The table below gathers 16 crystals of two elements and gives their elastic constant C11, Fermi velocity and Debye temperature, all calculated with PBEsol in VASP 6.6.1.

\begin{tabular}{lrrrr}
\hline
crystal & structure & C11 (GPa) & mean Fermi velocity (×10⁵ m/s) & elastic Debye temperature (K) \\
\hline
MnSi & CsCl type & 377.2 & 4.1 & 652.3 \\
OsO3 & ReO3 type & 620.4 & 6.9 & 570.1 \\
MoGe2 & I4/mmm & 326.7 & 4.0 & 530.3 \\
TaB & rock salt & 619.3 & 6.3 & 519.4 \\
WP & WC type & 394.3 & 6.9 & 476.1 \\
CoN & zinc blende & 331.1 & 5.1 & 464.2 \\
SrAl2 & P6/mmm & 119.2 & 6.3 & 330.4 \\
Zr2Pd & I4/mmm & 210.3 & 4.3 & 312.4 \\
SmS & rock salt & 184.2 & 0.5 & 310.7 \\
NiAg3 & Cu3Au type & 162.0 & 4.9 & 256.1 \\
WSe3 & ReO3 type & 188.7 & 6.0 & 249.2 \\
Al2Cd & CdI2 type & 109.1 & 12.2 & 229.8 \\
Mg3Hg & Cu3Au type & 62.8 & 10.6 & 226.1 \\
GeSn & rock salt & 146.9 & 13.4 & 202.9 \\
CuTe & zinc blende & 69.5 & 6.4 & 119.4 \\
Ag2Sn & antifluorite & 76.6 & 11.4 & 71.0 \\
\hline
\end{tabular}

Broadly speaking, a higher Debye temperature goes hand in hand with a higher elastic constant C11 in this table. The trend does not always hold. SrAl2 has a higher Debye temperature than WSe3 (330.4 K against 249.2 K), yet its elastic constant C11 is lower: 119.2 GPa compared with 188.7 GPa. Of all the crystals listed, MnSi has the highest Debye temperature, namely 652.3 K, and Ag2Sn the lowest, namely 71.0 K.